**Ionisation energy, electron affinity and minimum direct gap of films that contain yttrium**

For 8 films that contain yttrium we calculated the ionisation energy, electron affinity and minimum direct gap with HSEsol, using VASP, and the results are collected in the table below. All structures were relaxed with PBE before these calculations.

```
crystal	crystal structure	film	ionisation energy (eV)	electron affinity (eV)	minimum direct gap (eV)
KYC4(010)	C2/m	9.7 Å	6.320	2.77	3.556
Y3C2I(11-20)	P-3m1	7.5 Å	3.172	2.12	1.128
YIn2N3(010)	Immm	9.7 Å	4.662	3.48	1.181
YAl2N3(10-10)	P-3m1	13.4 Å	2.853	1.71	1.145
YScInN3(010)	–	7 Å, Y at the surface	4.553	2.31	2.450
YSc3In3Bi2N9(010)	–	7 Å, Bi at the surface	4.159	2.91	1.246
YScAlInN4(010)	Cm	8.8 Å	4.825	2.59	2.238
YScN2(001)	–	9 Å, Y at the surface	2.849	1.85	0.995
```

The electron affinity is largest for YIn2N3(010) (3.48 eV) and smallest for YAl2N3(10-10) (1.71 eV). The electron affinity tends to follow the ionisation energy, being larger for most crystals whose ionisation energy is higher. KYC4(010) and YIn2N3(010) go against this tendency: with an ionisation energy of 6.320 eV, KYC4(010) exceeds YIn2N3(010) (4.662 eV) in this respect, yet its electron affinity, 2.77 eV, is smaller than that of YIn2N3(010), 3.48 eV. Taken as a group, the 4 crystals that contain indium average 2.82 eV in electron affinity, against 2.11 eV for all other entries.